The outward shift of the neighbours and maximum shift of a host atom of 12 point defects in crystals that contain silicon were calculated with Tersoff, using LAMMPS, and are collected in the table.

\begin{tabular}{lrrrr}
\hline
crystal & crystal structure & defect & mean outward shift of neighbours (Å) & max. shift of a host atom (Å) \\
\hline
SiGe2 & Pmn2\_1 & Si-on-Ge antisite (next to 4 Ge), cell of 24 atoms & 0.0 & 0.035 \\
Si5Ge3 & R3m & Si-on-Ge antisite (site 3 of 3), cell of 32 atoms & 0.0 & 0.037 \\
Si5Ge2 & R3m & Ge-on-Si antisite (site 2 of 10), cell of 42 atoms & 0.0 & 0.039 \\
Si3Ge & C2 & Si-on-Ge antisite, cell of 24 atoms & 0.0 & 0.048 \\
SiGe6 & C2/m & Ge vacancy (site 2 of 6), cell of 41 atoms & 0.1 & 0.122 \\
Si3Ge5 & P-43m & Si vacancy, cell of 31 atoms & 0.1 & 0.144 \\
SiGe & P3m1 & Ge vacancy (site 1 of 3), +1.5\% biaxial strain in the (0001) plane, cell of 23 atoms & 0.2 & 0.167 \\
Si3C & P-4m2 & Si-on-C antisite, cell of 32 atoms & 0.4 & 0.354 \\
Si5Ge & Cmc2\_1 & Si vacancy (site 5 of 5), cell of 35 atoms & 0.0 & 0.393 \\
Si13Ge & R3m & Si vacancy (site 9 of 13), cell of 41 atoms & -0.1 & 0.582 \\
Si11Ge & P3m1 & Si vacancy (site 1 of 11), cell of 47 atoms & 0.6 & 0.734 \\
SiO2 & C2 & O vacancy (site 4 of 5), cell of 35 atoms & -0.4 & 1.056 \\
\hline
\end{tabular}

The extremes of maximum shift of a host atom are the O vacancy in SiO2 with 1.056 Å and the Si-on-Ge antisite in SiGe2 with 0.035 Å. No clear link between the outward shift of the neighbours and the maximum shift of a host atom can be seen here.